## Calculated longitudinal speed of sound, Debye temperature and density of crystals that contain tungsten

All entries in the table come from PET-OMat-S calculations in UPET 0.3.1 and give the longitudinal speed of sound, Debye temperature and density of 6 crystals that contain tungsten.

| crystal | structure | longitudinal speed of sound (km/s) | elastic Debye temperature (K) | density (g/cm³) |
|---|---|---|---|---|
| TaW2Mo | P4/mmm | 4.888 | 321 | 16.203 |
| TiWSi2 | Pmc2_1 | 6.124 | 453 | 8.247 |
| AlWN2 | Imm2 | 6.638 | 569 | 10.286 |
| Ru3W | Pmmm | 5.839 | 436 | 14.027 |
| MnFeW2 | P4/mmm | 4.590 | 277 | 14.650 |
| TaW4 | C2/m | 4.800 | 325 | 18.439 |

TiWSi2 sits at the bottom of the density range with 8.247 g/cm³, and TaW4 at the top with 18.439 g/cm³. Across the table, a higher density generally occurs with a lower longitudinal speed of sound. TaW2Mo runs against this trend: its density is higher than that of MnFeW2 (16.203 g/cm³ against 14.650 g/cm³), yet its longitudinal speed of sound is higher (4.888 km/s against 4.590 km/s).